Calculated minimum optical phonon frequency, band gap and density for crystals of space group P6_3mc

The minimum optical phonon frequency, band gap and density given below were computed for 13 crystals of space group P6_3mc at the LDA level, with CP2K used for all runs.

| crystal | min. optical phonon at Γ (cm⁻¹) | band gap (eV) | density (g/cm³) |
|---|---|---|---|
| MoSeS | 32 | 0.647 | 6.3 |
| RbSnAs | 38 | 0.332 | 4.9 |
| ZnHgS2 | 24 | 0.321 | 6.4 |
| ZnS | 53 | 2.094 | 4.3 |
| CaHgSO | 18 | 0.691 | 6.3 |
| GeC | 124 | 2.363 | 6.1 |
| ZnPbTe2 | 13 | 0.215 | 6.7 |
| TiSiC2 | 79 | 1.102 | 3.7 |
| Al2TeSe | 18 | 0.778 | 4.0 |
| MoTeSe | 27 | 0.557 | 7.6 |
| HgS | 22 | 0.000 | 7.8 |
| ZnHgSe2 | 22 | 0.000 | 7.1 |
| GaInSeS | 17 | 0.735 | 5.0 |

Where a crystal has a larger band gap than another, its density is in most cases lower. Exceptions exist, such as CaHgSO compared with RbSnAs. The band gap of CaHgSO (0.691 eV) is larger than that of RbSnAs (0.332 eV), but its density (6.3 g/cm³) is higher than 4.9 g/cm³. The highest density in the table is found for HgS (7.8 g/cm³), and the lowest density for TiSiC2 (3.7 g/cm³). A mean density of 6.9 g/cm³ is obtained for the 4 crystals that contain mercury, compared with 5.4 g/cm³ for the others.

The band gaps given here were calculated with LDA, which typically yields values below the measured ones.